For 9 crystals of space group I-42d, the band gaps come from calculations with PBE0@PBE in GPAW 26.7.0. The table collects them. Before these calculations, the structures had been relaxed with r2SCAN. The calculations do not give the mean atomic mass. It is derived from the formula of each crystal.

\begin{tabular}{lrr}
\hline
crystal & band gap (eV) & mean atomic mass (u) \\
\hline
LiInSe2 & 3.14 & 70 \\
AgGaS2 & 2.94 & 60 \\
BeGeAs2 & 1.89 & 58 \\
SnO2 & 4.68 & 50 \\
ZnGeP2 & 2.54 & 50 \\
LiInS2 & 3.89 & 46 \\
GeO2 & 6.49 & 35 \\
SiO2 & 8.49 & 20 \\
CO2 & 10.79 & 15 \\
\hline
\end{tabular}

CO2 has the largest band gap in the table, 10.79 eV. BeGeAs2 has the smallest, 1.89 eV. Crystals with a larger band gap mostly have a lower mean atomic mass. LiInSe2 and BeGeAs2 go against this. LiInSe2 has a larger band gap (3.14 eV against 1.89 eV), yet its mean atomic mass is higher (70 u against 58 u).